### Crystals that contain gallium with their computed density, shear modulus, elastic constant C12 and mean nearest-neighbour distance

The table below lists the density, shear modulus, elastic constant C12 and mean nearest-neighbour distance of 10 crystals that contain gallium. All values were calculated with PET-OMAD-S in UPET.

```
crystal     structure  density (g/cm³)  shear modulus (GPa)  C12 (GPa)  mean nearest-neighbour distance (Å)
TaGaC2         P6_3mc              8.5                 59.5     143.50                               2.0214
VGaNi2        Heusler              8.4                 34.9     190.84                               2.4781
ScGaAg2       Heusler              8.0                 16.2      93.85                               2.8116
NbGaC2         P6_3mc              5.8                 57.3     143.25                               2.0173
Ga2In5Sb7         R3m              5.7                 21.3      25.93                               2.7507
Ga3InSb3As       P3m1              5.6                 23.0      33.52                               2.6040
Ga3Sb2As         P3m1              5.5                 29.4      37.22                               2.5477
AlGa4P4N          R3m              4.1                 45.5      63.09                               2.2229
AlGa3InP5         R3m              4.0                 39.8      47.97                               2.3723
MgGa2P2      P6_3/mmc              3.9                 40.7      42.15                               2.4608
```

Of all entries, TaGaC2 has the highest shear modulus (59.5 GPa) and ScGaAg2 has the lowest shear modulus (16.2 GPa). As a rough rule in this set, the higher the shear modulus, the smaller the mean nearest-neighbour distance, with some pairs breaking the pattern. A case that breaks the pattern is TaGaC2. Its shear modulus of 59.5 GPa is higher than the 57.3 GPa of NbGaC2, and yet its mean nearest-neighbour distance, at 2.0214 Å, is larger than the 2.0173 Å of NbGaC2. Averaged over the 3 crystals that contain antimony, the shear modulus is 24.6 GPa, compared with 42.0 GPa for the rest.